Here is what I got for 10 films that contain zinc. The table lists their electron affinity, minimum direct gap, mean nearest-neighbour distance and surface energy, all calculated with PBEsol in the unnamed code.

| crystal | crystal structure | film | electron affinity (eV) | minimum direct gap (eV) | mean nearest-neighbour distance (Å) | surface energy (J/m²) |
|---|---|---|---|---|---|---|
| SrZn2Sb2(11-20) | P-3m1 | 4.5 Å | 3.060 | 1.5 | 2.75 | 0.47 |
| LaZnPO(101) | P4/nmm | 10.9 Å | 1.907 | 1.0 | 2.34 | 0.89 |
| Mg3ZnO4(110) | P4/mmm | 4.2 Å | 2.558 | 2.8 | 2.10 | 0.93 |
| ZnCd2S3(100) | C2 | 18.0 Å | 4.460 | 1.5 | 2.38 | 0.45 |
| ZnHgSeS(11-20) | P3m1 | 10.1 Å | 4.471 | 1.0 | 2.40 | 0.19 |
| TiZnO3(10-11) | R-3 | 4.2 Å | 3.438 | 3.1 | 1.88 | 0.75 |
| Sr2ZnBiP(010) | P2_1/m | 8.9 Å | 3.208 | 0.8 | 2.58 | 0.78 |
| ZnTe(110) | zinc blende | 13.0 Å | 3.479 | 1.7 | 2.59 | 0.33 |
| ZnInAsTe(11-20) | R3m | 6.4 Å | 4.368 | 0.7 | 2.52 | 0.48 |
| Mg4ZnO5(010) | Immm | 4.2 Å | 2.379 | 2.7 | 2.10 | 0.96 |

I see a tendency for a higher surface energy to come with a smaller electron affinity, with a few entries that don't follow it. It doesn't hold for every pair. For TiZnO3(10-11) I get a surface energy of 0.75 J/m² and an electron affinity of 3.438 eV, for SrZn2Sb2(11-20) a surface energy of 0.47 J/m² and an electron affinity of 3.060 eV, so TiZnO3(10-11) has the higher surface energy but its electron affinity is larger.

Of all the entries, ZnHgSeS(11-20) comes out with the largest electron affinity (4.471 eV), while the smallest electron affinity belongs to LaZnPO(101) (1.907 eV). The 4 crystals that contain oxygen have a mean electron affinity of 2.571 eV, the others one of 3.841 eV.